### Computed values for crystals of space group P3m1 that contain selenium: lattice parameter a and band gap

The following table contains the lattice parameter a and band gap of 14 crystals of space group P3m1 that contain selenium. None of the values are measured. They were obtained from calculations with r2SCAN in VASP. The column for mean atomic mass comes from the chemical formula alone and not from the calculations.

| crystal | a (Å) | band gap (eV) | mean atomic mass (u) |
|---|---|---|---|
| MgBeSe2 | 3.9047 | 3.3 | 48 |
| Zn6TeSeS4 | 3.9247 | 0.7 | 61 |
| Zn3HgSe4 | 4.0763 | 0.7 | 89 |
| Mn5HgSe2S4 | 4.1050 | 0.4 | 63 |
| ZnCd2HgSe4 | 4.2525 | 0.5 | 101 |
| MgPbSeS | 4.2665 | 1.3 | 86 |
| Zn2HgTe2Se | 4.3274 | 0.2 | 111 |
| Cd6TeSe3S2 | 4.3301 | 0.3 | 92 |
| Hg4Se3S | 4.3322 | 0.0 | 134 |
| MgCdHg8Se10 | 4.3618 | 0.0 | 127 |
| Hg3TeSe2 | 4.4729 | 0.0 | 148 |
| Cd4Te3Se | 4.5623 | 0.8 | 114 |
| MgSnTeSe | 4.8977 | 0.5 | 87 |
| Pb2TeSe | 5.3442 | 1.3 | 155 |

Of all the entries, MgBeSe2 shows the smallest lattice parameter a and Pb2TeSe the largest, with values of 3.9047 Å and 5.3442 Å respectively. The lattice parameter a and the mean atomic mass tend to rise together: most crystals with a larger lattice parameter a also have a higher mean atomic mass. A case that does not fit is that of MgSnTeSe and Zn2HgTe2Se. The lattice parameter a is 4.8977 Å for MgSnTeSe and 4.3274 Å for Zn2HgTe2Se, and the mean atomic mass is 87 u and 111 u, so the crystal with the larger lattice parameter a here has the lower mean atomic mass. The mean lattice parameter a is 4.5513 Å among the 7 crystals that contain tellurium and 4.1856 Å among those that do not.